## Computed mean nearest-neighbour distance and lattice parameter c across crystals of space group R-3m

The table lists the mean nearest-neighbour distance and lattice parameter c of 8 crystals of space group R-3m, calculated with revPBE in VASP 6.6.1.

| crystal | mean nearest-neighbour distance (Å) | c (Å) |
|---|---|---|
| ZrSi3Ge2N8 | 1.923 | 14.584 |
| Zr3Si3N8 | 1.993 | 15.342 |
| Si3Pb3N8 | 1.941 | 15.465 |
| TiSnC2 | 2.270 | 15.807 |
| V2SiC | 2.183 | 19.208 |
| SiGe | 2.433 | 19.574 |
| Zr2SiC | 2.456 | 20.154 |
| SiSn | 2.594 | 21.593 |

On the whole, the mean nearest-neighbour distance and the lattice parameter c rise together, with a larger mean nearest-neighbour distance mostly matching a larger lattice parameter c. The tendency does not hold for Zr3Si3N8 and Si3Pb3N8. Although Zr3Si3N8 has a larger mean nearest-neighbour distance, 1.993 Å compared with 1.941 Å, its lattice parameter c of 15.342 Å is smaller than the 15.465 Å of Si3Pb3N8. Of all crystals listed, SiSn has the largest mean nearest-neighbour distance (2.594 Å), while ZrSi3Ge2N8 has the smallest mean nearest-neighbour distance (1.923 Å).